Table of density and mean nearest-neighbour distance for crystals of space group Cm

I have now computed density and mean nearest-neighbour distance for 13 crystals of space group Cm with PBE, running GPAW 26.7.0, and the results are collected in the following table. I list the mean atomic mass for reference. It comes from the chemical formula, not from the calculations.

```
crystal          density (g/cm³)  mean atomic mass (u)  mean nearest-neighbour distance (Å)
AlGa2InSb4                  5.07                  96.0                                 2.70
Ga2In4Sb3As3                5.36                  99.1                                 2.65
ZrTa2Co8Ir                 12.18                  93.1                                 2.57
Ge3Sn                       5.21                  84.1                                 2.55
ZrHfTi2Si8                  5.26                  49.2                                 2.54
Zr4Ti2NbMoSi8               5.56                  54.6                                 2.54
Al3Ga3SbAs5                 4.39                  65.5                                 2.50
Al4InAs2P3                  3.38                  46.6                                 2.43
Zn4Be2Cd3Hg3S12             5.03                  66.8                                 2.35
ZrSi5Ge4C2                  4.06                  45.5                                 2.14
MgZn3O4                     4.80                  35.6                                 1.99
Si6GeC5                     3.47                  25.1                                 1.94
Hf2Si2SO7                   6.11                  46.4                                 1.77
```

Among these results, Hf2Si2SO7 has the smallest mean nearest-neighbour distance (1.77 Å) and AlGa2InSb4 the largest mean nearest-neighbour distance (2.70 Å). I see a general tendency for a higher mean atomic mass to go with a larger mean nearest-neighbour distance. I note an exception in Zn4Be2Cd3Hg3S12 compared with ZrHfTi2Si8: its mean atomic mass is higher (66.8 u versus 49.2 u), while its mean nearest-neighbour distance is smaller (2.35 Å versus 2.54 Å). Although Al4InAs2P3 (46.6 u) and Hf2Si2SO7 (46.4 u) are nearly equal in mean atomic mass, they differ clearly in mean nearest-neighbour distance, with 2.43 Å and 1.77 Å respectively.